## Computed density, mean nearest-neighbour distance, lattice parameter b and formation energy for crystals of space group P1 that contain chlorine

This entry records the density, mean nearest-neighbour distance, lattice parameter b and formation energy of 8 crystals of space group P1 that contain chlorine. The values came from PBEsol calculations run in VASP.

```
crystal      density (g/cm³)  mean nearest-neighbour distance (Å)  b (Å)  formation energy (eV/atom)
Cd4AsPCl2               4.66                                2.513   8.26                      -0.367
Rb2Au2I3Cl3             5.07                                2.619   7.47                      -0.948
Rb2Au2ICl5              4.76                                2.561   7.14                      -1.027
K2H4BrCl5O2             1.80                                1.758   8.60                      -1.094
Cs3P2Br4Cl5             3.73                                2.631   7.41                      -1.246
MgZn3Cl8                2.67                                2.270   6.44                      -1.324
Mg3ZnCl8                2.10                                2.309   6.56                      -1.644
La2B4BrClO8             4.33                                1.672   6.60                      -2.770
```

In most cases, a crystal with a larger lattice parameter b also showed a higher formation energy. Against this tendency, the formation energy of K2H4BrCl5O2 (-1.094 eV/atom) was lower than that of Rb2Au2I3Cl3 (-0.948 eV/atom), even though K2H4BrCl5O2 had the larger lattice parameter b (8.60 Å against 7.47 Å). At the top of the range for lattice parameter b stood K2H4BrCl5O2 with 8.60 Å, and at the bottom stood MgZn3Cl8 with 6.44 Å.